# Table of Poisson's ratio and lattice parameter a for crystals with the bcc structure

All values in the table come from WC calculations in GPAW 26.7.0, and they cover the Poisson's ratio and lattice parameter a of 7 crystals with the bcc structure.

| crystal | Poisson's ratio | a (Å) |
|---|---|---|
| Nb | 0.428 | 3.27 |
| Li | 0.355 | 3.46 |
| Ta | 0.349 | 3.29 |
| Na | 0.337 | 4.19 |
| Mo | 0.304 | 3.13 |
| W | 0.292 | 3.16 |
| Ba | 0.221 | 4.88 |

Nb has the highest Poisson's ratio in the table, at 0.428, and Ba the lowest, at 0.221. No clear link shows up between the lattice parameter a and the Poisson's ratio in this set.